Single layers: ionisation energy and band gap

For this table we took 7 single layers and ran vdW-DF-cx calculations in Quantum ESPRESSO to get their ionisation energy and band gap. The structures we used had already been relaxed with PBE, a different method from the one used here.

```
crystal   ionisation energy (eV)  band gap (eV)
GeTe                        4.38            0.9
Ge2TeSe                     4.50            1.0
Ge4TeSe3                    4.54            1.0
GeSe                        4.69            1.2
Y2Te3                       5.91            1.2
Y2Se3                       6.76            2.1
Y2S3                        7.21            2.6
```

We saw band gap follow ionisation energy in the main, so that a higher ionisation energy usually went with a larger band gap.